**Calculated volume per atom and density for elemental crystals**

The table below gives the volume per atom and density of 10 elemental crystals, calculated with LDA in VASP 6.6.1.

```
crystal  structure  volume per atom (Å³)  density (g/cm³)
Al            C2/c                  17.0             2.64
S              fcc                  14.7             3.63
Sn         diamond                  34.0             5.80
Fe         diamond                  13.4             6.94
Tc        P6_3/mmc                  13.8            11.68
Hf        P6_3/mmc                  20.9            14.18
Hf            Immm                  20.5            14.46
Ta         P-42_1m                  17.7            16.99
Re             P-1                  14.4            21.49
Ir             fcc                  13.8            23.10
```

- The volume per atom and the density do not appear to be related in any consistent way here.
- The relation used throughout is that density is the mean atomic mass divided by the volume per atom, times 1.6605 to convert from u per Å³ to g/cm³.
- The largest volume per atom in the table belongs to Sn (34.0 Å³). The smallest volume per atom belongs to Fe (13.4 Å³).